Computed Fermi velocity and mean nearest-neighbour distance for crystals that contain gold

Below are 11 crystals that contain gold with their Fermi velocity and mean nearest-neighbour distance. The values come from calculations with PBE, run in VASP. The mean atomic mass is not a calculated result. It follows from the formula.

```
crystal      structure  mean Fermi velocity (×10⁵ m/s)  mean nearest-neighbour distance (Å)  mean atomic mass (u)
CdAu         NiAs type                           11.27                                 2.82                154.69
ZnAu         NiAs type                           10.61                                 2.70                131.18
AgAu         NiAs type                            8.25                                 2.78                152.42
AuRhSn2          P-3m1                            7.78                                 2.74                134.32
Au3Pt       Cu3Au type                            6.33                                 2.90                196.50
AuPt              R-3m                            6.25                                 2.85                196.03
AuBr         rock salt                            4.34                                 2.89                138.44
ZrInFeAu          P4mm                            3.87                                 2.82                114.71
InAuSe2           P3m1                            3.13                                 2.61                117.43
AuAsO2            P4mm                            2.85                                 2.09                 75.97
ScAlAu    half-Heusler                            2.21                                 2.74                 89.64
```

Of these crystals, CdAu has the highest Fermi velocity, at 11.27 ×10⁵ m/s. ScAlAu has the lowest Fermi velocity, at 2.21 ×10⁵ m/s. The Fermi velocity and the mean atomic mass tend to go together. A higher Fermi velocity usually comes with a higher mean atomic mass.

Compare ZnAu and AuPt. The Fermi velocity is higher for ZnAu (10.61 ×10⁵ m/s) than for AuPt (6.25 ×10⁵ m/s). The mean atomic mass is lower for ZnAu (131.18 u) than for AuPt (196.03 u). CdAu and Au3Pt likewise do not follow the tendency. With 11.27 ×10⁵ m/s, the Fermi velocity of CdAu is higher than the 6.33 ×10⁵ m/s of Au3Pt. Its mean atomic mass of 154.69 u is nonetheless lower than 196.50 u.